**A table of crystals of two elements: density of states near the Fermi level and Fermi velocity**

The table brings together 9 crystals of two elements and their density of states near the Fermi level and Fermi velocity, every figure the result of a calculation with LDA, run in FLEUR. The structures used here come from an earlier relaxation with PBEsol, a different method from the one used for the values.

| crystal | structure | DOS within 0.2 eV of the Fermi level (states/eV per atom) | mean Fermi velocity (×10⁵ m/s) |
|---|---|---|---|
| Al2Au | antifluorite | 0.303 | 10.926 |
| MgHg | CsCl type | 0.350 | 14.154 |
| HgS | rock salt | 0.471 | 5.888 |
| SrCd | CsCl type | 0.678 | 5.777 |
| TmMg3 | Cu3Au type | 3.483 | 1.253 |
| VN | NiAs type | 0.393 | 2.832 |
| Ni3Pt | Pmmm | 1.678 | 2.217 |
| TiMo | CsCl type | 1.673 | 4.255 |
| AlAs | rock salt | 0.406 | 7.494 |

On the whole, crystals with a higher density of states near the Fermi level have a lower Fermi velocity, though the rule is not strict. The comparison of HgS with VN goes against the trend. With 0.471 states/eV per atom to 0.393 states/eV per atom, HgS has the higher density of states near the Fermi level, but with 5.888 ×10⁵ m/s to 2.832 ×10⁵ m/s, its Fermi velocity is the higher of the two. No crystal in the table has a density of states near the Fermi level above that of TmMg3, which comes to 3.483 states/eV per atom, and none falls below that of Al2Au, at 0.303 states/eV per atom.